Using PBE+U as implemented in VASP 6.6.1, the net spin moment per atom, volume per atom and formation energy were computed for 11 crystals that contain ruthenium. The table summarizes these values. While the other quantities were calculated, the mean atomic mass is obtained simply from the formula.

```
crystal                net moment per atom (μB)  volume per atom (Å³)  formation energy (eV/atom)  mean atomic mass (u)
Eu6Zn4PdRu12 (Im-3m)                       1.53                  18.8                       0.244                   108
Eu2Ga10RuOs2 (P4/mbm)                      0.94                  17.9                      -0.288                    99
GdRuSi3 (Pm-3m)                            0.47                  16.5                      -0.483                    69
Ba2CrRuO6 (I4/mmm)                         0.00                  13.1                      -2.462                    52
Mn3CdRu4O12 (Im-3)                         0.35                  10.9                      -1.549                    44
Sr2FeRuO6 (I4/mmm)                         0.00                  12.4                      -2.336                    43
MnRu2O6 (R-3m)                             0.16                  10.7                      -1.462                    39
V2Ru2O7 (Fd-3m)                            0.73                  10.6                      -1.817                    38
NaMnRuO4 (P4_322)                          0.29                  12.2                      -1.749                    35
Ca4MnRuO8 (P4/mmm)                         0.32                  12.5                      -2.636                    32
Li3VRuO5 (P-1)                             0.10                   9.2                      -2.145                    25
```

The values of formation energy span the interval between Ca4MnRuO8, at -2.636 eV/atom, and Eu6Zn4PdRu12, at 0.244 eV/atom. A higher formation energy usually goes together with a larger net spin moment per atom in this table. The comparison of MnRu2O6 with V2Ru2O7 runs against this pattern. Although MnRu2O6 has a higher formation energy (-1.462 eV/atom versus -1.817 eV/atom), its net spin moment per atom of 0.16 μB is smaller than that of V2Ru2O7 (0.73 μB). Averaged over the 8 crystals that contain oxygen, the formation energy is -2.019 eV/atom. For the remaining crystals the mean is -0.176 eV/atom.